This section collects density of states near the Fermi level and volume per atom for 7 crystals of three elements. The values are results of rSCAN calculations carried out with VASP. Only the mean atomic mass is not a calculated quantity here. It is fixed by the formula.

| crystal | structure | mean atomic mass (u) | DOS within 0.2 eV of the Fermi level (states/eV per atom) | volume per atom (Å³) |
|---|---|---|---|---|
| NdAu2Si2 | I4/mmm | 119 | 0.747 | 19.1 |
| Hf2CN | R-3m | 96 | 0.213 | 11.9 |
| PdMoGe | P4/nmm | 92 | 0.617 | 15.8 |
| Ni2PdSn | Heusler | 86 | 0.561 | 13.7 |
| Al5CuRh2 | Pm | 51 | 0.260 | 14.0 |
| CrMoC2 | R-3m | 43 | 0.430 | 9.7 |
| VO2F | P4/mmm | 25 | 0.252 | 12.4 |

When the crystals are compared pairwise, the one with the larger volume per atom mostly has the higher density of states near the Fermi level too. Against this trend, VO2F has a larger volume per atom than CrMoC2 (12.4 Å³ versus 9.7 Å³), and still the density of states near the Fermi level of VO2F is lower: 0.252 states/eV per atom against 0.430 states/eV per atom. Among these crystals, NdAu2Si2 has the highest density of states near the Fermi level (0.747 states/eV per atom), while Hf2CN has the lowest (0.213 states/eV per atom).